For 8 crystals of two elements we calculated the volume per atom, elastic constant C12 and transverse speed of sound with PBE in the unnamed code. The values are set out in the following table.

```
crystal             volume per atom (Å³)  C12 (GPa)  transverse speed of sound (km/s)
Si2B13 (R-3m)                       9.04     120.48                               6.9
NbO2 (rutile)                      11.98     231.82                               4.1
SrSi2 (P4_332)                     23.50      46.67                               3.0
Hf3N4 (Fd-3m)                      13.41     165.12                               3.0
KF (rock salt)                     19.91      14.08                               2.6
GeO2 (P4_12_12)                    15.81       2.65                               2.6
GeO2 (P3_221)                      14.40      20.60                               2.5
InCd3 (Cu3Au type)                 24.06      29.39                               0.7
```

- The data suggest that the volume per atom is generally smaller for crystals with a higher transverse speed of sound.
- This does not hold for every pair. SrSi2 has the higher transverse speed of sound (3.0 km/s against 2.5 km/s for GeO2 (P3_221)), yet its volume per atom is larger: 23.50 Å³ against 14.40 Å³.
- The volume per atom ranges from 9.04 Å³ for Si2B13 to 24.06 Å³ for InCd3.